**Table of density and mean nearest-neighbour distance for crystals of four elements**

Using VASP with PBEsol, the density and mean nearest-neighbour distance were computed for 18 crystals of four elements. The table below summarises the results. The mean atomic mass was determined from the chemical formula and not from the calculations.

```
crystal,structure,density (g/cm³),mean atomic mass (u),mean nearest-neighbour distance (Å)
CrW3CN3,P3m1,14.148,82.19,2.131
In4CoAg6Au,Cm,10.674,113.53,2.811
HfTiCu2Ge2,Cmmm,9.233,83.12,2.552
Hg6Sn2TeSe7,Pm,9.137,132.58,2.826
Ti2SnPb3O9,Pmm2,8.373,65.34,2.032
ZnCd4Hg3Te8,C2,6.623,133.60,2.756
Ga3InSb2N6,P3m1,6.534,54.30,2.050
Ba2SrCa3Hg4,Pm,6.230,128.49,3.260
Ge5Te2Se2S,Imm2,5.786,80.84,2.679
MgZn8SnO10,P-4,5.523,41.30,1.993
LaV2BiO8,I-4m2,5.473,48.15,1.833
AlIn3SbAs3,P3m1,5.251,89.75,2.620
Sr2TiBr2N2,I4/mmm,4.984,58.70,2.428
Zn7CdTe2S6,P3m1,4.805,63.60,2.367
AlGa2As2P,P1,4.393,57.87,2.403
CaGeBC,P4/nmm,3.795,33.88,1.942
Al4TeSeS2,Fmm2,3.482,47.33,2.509
Li2Mg2AsP,P-4m2,2.512,28.06,2.611
```

Crystals with a larger mean nearest-neighbour distance tended to have a higher mean atomic mass as well. Compared with Ti2SnPb3O9, Li2Mg2AsP had a larger mean nearest-neighbour distance, 2.611 Å against 2.032 Å, and yet a lower mean atomic mass, 28.06 u against 65.34 u, contrary to the tendency. The tendency was likewise broken by Al4TeSeS2 relative to CrW3CN3. With 2.509 Å, the mean nearest-neighbour distance of Al4TeSeS2 was larger than the 2.131 Å of CrW3CN3, whereas the mean atomic mass of Al4TeSeS2 was lower, at 47.33 u compared with 82.19 u. Although their mean nearest-neighbour distance was almost identical, 2.620 Å for AlIn3SbAs3 and 2.611 Å for Li2Mg2AsP, the two differed clearly in mean atomic mass, with 89.75 u against 28.06 u.